Using VASP 6.6.1 with r2SCAN, the band gap, effective hole mass and mean nearest-neighbour distance were calculated for 10 crystals that contain tellurium. The table shows the results. Calculations of this kind do not show whether all of these crystals can be made, and some of them exist only on paper.

| crystal | band gap (eV) | hole mass (mₑ) | mean nearest-neighbour distance (Å) |
|---|---|---|---|
| SrMgTe2 (P4/mmm) | 0.50 | 0.29 | 3.20 |
| PbTe (P6_3/mmc) | 1.38 | 0.22 | 3.18 |
| SnPb2Te2Se (Imm2) | 0.44 | 0.09 | 3.08 |
| Cd5HgTe6 (P31m) | 0.88 | 0.20 | 2.84 |
| ZnCdHg2Te4 (I-42m) | 0.37 | 0.08 | 2.73 |
| AlInAg2Te4 (I-4) | 1.06 | 0.26 | 2.70 |
| Cd4TeSeS2 (P1) | 0.95 | 0.29 | 2.60 |
| Zn5TeSe4 (I-4m2) | 1.58 | 0.30 | 2.48 |
| Zn6TeS5 (P31m) | 2.31 | 0.44 | 2.36 |
| Ag2HgSiTe3O (Cm) | 0.54 | 0.39 | 2.29 |

A larger mean nearest-neighbour distance mostly goes with a smaller effective hole mass in this table. Against this tendency, SrMgTe2 has a larger mean nearest-neighbour distance than ZnCdHg2Te4 (3.20 Å against 2.73 Å) and still a larger effective hole mass (0.29 mₑ against 0.08 mₑ).

With almost equal mean nearest-neighbour distance, 2.73 Å for ZnCdHg2Te4 and 2.70 Å for AlInAg2Te4, the two crystals still differ clearly in effective hole mass, 0.08 mₑ against 0.26 mₑ. Looking at the mean nearest-neighbour distance column, the largest value belongs to SrMgTe2 (3.20 Å) and the smallest to Ag2HgSiTe3O (2.29 Å).